Here you find 13 point defects in crystals that contain arsenic, each with its maximum shift of a host atom and defect formation energy. These numbers come from PBEsol calculations run in GPAW.

| crystal | crystal structure | defect | max. shift of a host atom (Å) | defect formation energy (eV) |
|---|---|---|---|---|
| GaAs | R-3m | Ga-on-As antisite, cell of 28 atoms | 0.03 | 1.631 |
| InAs | zinc blende | Cu interstitial, cell of 33 atoms | 0.04 | 1.501 |
| AlAs | wurtzite | Cu interstitial, cell of 37 atoms | 0.07 | 1.763 |
| GaInAs2 | P-4m2 | Ga-on-As antisite, cell of 32 atoms | 0.19 | 1.804 |
| Al2AsP | R3m | Al vacancy (next to 1 As and 3 P), +1.2% biaxial strain in the (0001) plane, cell of 51 atoms | 0.51 | 4.727 |
| Ga4SbAs3 | P-43m | Ga vacancy, cell of 31 atoms | 0.70 | 2.633 |
| AlGaInAs3 | P3m1 | Al vacancy, cell of 23 atoms | 0.34 | 3.441 |
| AlInAsP | Pmm2 | As vacancy, cell of 31 atoms | 0.53 | 2.937 |
| AlGa4InAs6 | P3m1 | Al-on-As antisite (site 3 of 6), cell of 36 atoms | 0.27 | 2.346 |
| GaAlAs2 | Cm | Kr interstitial, cell of 25 atoms | 1.52 | 5.050 |
| Ca3Ag3AsP2 | P-62m | Ag vacancy, cell of 26 atoms | 0.16 | 0.748 |
| Al5As4P | R3m | As-on-Al antisite (site 2 of 5), cell of 40 atoms | 0.13 | 2.233 |
| Sr3AsBr3 | Pm-3m | Br-on-As antisite, cell of 28 atoms | 0.15 | 0.726 |

The Kr interstitial in GaAlAs2 has the highest defect formation energy of all entries (5.050 eV), while the Br-on-As antisite in Sr3AsBr3 has the lowest (0.726 eV). On the whole, a higher defect formation energy tends to come with a larger maximum shift of a host atom. The Ga-on-As antisite in GaAs and the Br-on-As antisite in Sr3AsBr3 go against this tendency. With a defect formation energy of 1.631 eV, the Ga-on-As antisite in GaAs is above the Br-on-As antisite in Sr3AsBr3 (0.726 eV), while the maximum shift of a host atom of the Ga-on-As antisite in GaAs, 0.03 Å, is smaller than that of the Br-on-As antisite in Sr3AsBr3, 0.15 Å.

The defects are neutral, and their energies are given for atoms exchanged with the pure elements.